This table holds calculated values of the effective hole mass and band gap for 13 crystals of three elements. The calculations were done in GPAW at the PBE+D3(BJ) level. The crystal structures were not relaxed with the same method. That step had already been done with PBEsol. The mean atomic mass is simply worked out from the formula, so it is not a result of the calculations.

```
crystal   structure  hole mass (mₑ)  band gap (eV)  mean atomic mass (u)
AlGaO3           Cm             3.8            3.3                 28.94
GaInO3          R-3             1.7            1.7                 46.51
BaCa3O4        C2/m             1.0            3.0                 40.20
NaCu3O2        R-3m             0.8            1.3                 40.94
Li8Se3S       Pm-3m             0.6            3.7                 27.04
Ga2HgS4         I-4             0.4            1.8                 66.90
Be3CdTe4         Cm             0.4            2.0                 81.23
Al3AsP2        Imm2             0.4            1.5                 36.30
Al4AsP3          Cm             0.3            1.5                 34.47
Ga2CdSe4        I-4             0.3            1.5                 81.11
Ga2InP3       I-4m2             0.2            1.3                 57.86
Ga5As2P3         Cm             0.2            1.3                 59.14
GaIn4P5        Imm2             0.2            0.8                 68.39
```

There is a general tendency for the effective hole mass to be larger in crystals whose band gap is larger. Not every pair follows this. Although Li8Se3S has a larger band gap than GaInO3 (3.7 eV against 1.7 eV), its effective hole mass is smaller (0.6 mₑ against 1.7 mₑ).

We should remember that PBE+D3(BJ) tends to give band gaps below the measured values.